For 15 crystals of space group Cmmm, the density and volume per atom were calculated with PBEsol in VASP 6.6.1 and are given in the table. The mean atomic mass is not a calculated result but follows from the formula.

```
crystal,density (g/cm³),volume per atom (Å³),mean atomic mass (u)
ZnO,5.66,11.93,40.69
VCr,7.17,11.92,51.47
WMo,14.94,15.55,139.90
Ti3RuO8,4.96,10.39,31.06
TiSi,4.47,14.10,37.98
VW,13.57,14.36,117.39
AlNi4Bi,9.52,13.69,78.46
MgPb2Se3,6.07,30.81,112.60
Ga2SbP3,4.86,20.16,59.02
AlIn,5.56,21.18,70.90
ZnCd2Te3,6.08,30.62,112.17
ZrC,6.60,12.99,51.62
VMo,8.62,14.14,73.45
Hf3TiO8,8.33,11.82,59.28
KSi2Sb3,4.94,25.81,76.76
```

The largest volume per atom in the table is found for MgPb2Se3 (30.81 Å³), the smallest for Ti3RuO8 (10.39 Å³). A tendency is seen for the mean atomic mass to be higher in crystals whose volume per atom is larger. This does not hold for TiSi and Hf3TiO8. The volume per atom of TiSi is larger, 14.10 Å³ against 11.82 Å³, while its mean atomic mass is lower, 37.98 u against 59.28 u. Replacing one element by the next in its group gives the series VCr 11.92 Å³, VMo 14.14 Å³, VW 14.36 Å³. The volume per atom increases throughout. Averaged over the 3 crystals that contain oxygen, the volume per atom is 11.38 Å³. Over the other crystals it is 18.78 Å³. The volume per atom of TiSi (14.10 Å³) is close to that of VW (14.36 Å³), while the mean atomic mass differs markedly: 37.98 u against 117.39 u.